The table lists maximum zone-centre phonon frequency without LO shift, minimum optical phonon frequency and formation energy for 15 crystals that contain sulfur, calculated with PET-OMat-S in UPET.

| crystal | max. phonon at Γ, no LO shift (cm⁻¹) | min. optical phonon at Γ (cm⁻¹) | formation energy (eV/atom) |
|---|---|---|---|
| Na2AlGaS4 (I-4) | 428.3 | 90.6 | -1.10 |
| K4SeS (R-3m) | 165.9 | 58.7 | -1.09 |
| Hf4TeSe2S5 (Cm) | 310.2 | 45.4 | -1.41 |
| BaLa3Sb3S (P-6m2) | 251.3 | 40.0 | -1.24 |
| MgZn2Cd3S6 (P3m1) | 368.6 | 30.0 | -0.81 |
| Na2S (antifluorite) | 189.9 | 178.5 | -1.08 |
| MgGeSnS3 (P3m1) | 279.5 | -27.7 | -0.64 |
| Cu2BiS3 (P2_1/c) | 405.3 | 31.1 | -0.21 |
| Pb3Se2S (C2/m) | 193.4 | 10.0 | -0.56 |
| Ge2SnS3 (Immm) | 200.7 | -127.3 | -0.26 |
| CrCuS2 (R3m) | 395.3 | 86.8 | -0.53 |
| HfNb3S8 (I-42m) | 382.6 | -77.4 | -0.78 |
| Na2VCS (P-6m2) | 613.0 | -177.4 | 0.12 |
| In3Ge2BiS8 (C222) | 289.7 | -144.6 | -0.30 |
| Ta3SbS10 (P4mm) | 496.8 | -92.2 | -0.29 |

In most pairs, the crystal with the higher formation energy has the lower minimum optical phonon frequency. The tendency does not hold for Na2S and Hf4TeSe2S5. The formation energy of Na2S is higher, at -1.08 eV/atom against -1.41 eV/atom, but its minimum optical phonon frequency is higher: 178.5 cm⁻¹ against 45.4 cm⁻¹. The 3 crystals that contain selenium have a mean formation energy of -1.02 eV/atom. The others average -0.59 eV/atom. In the table above, a negative phonon frequency stands for an imaginary one, which means the structure is not stable in this form.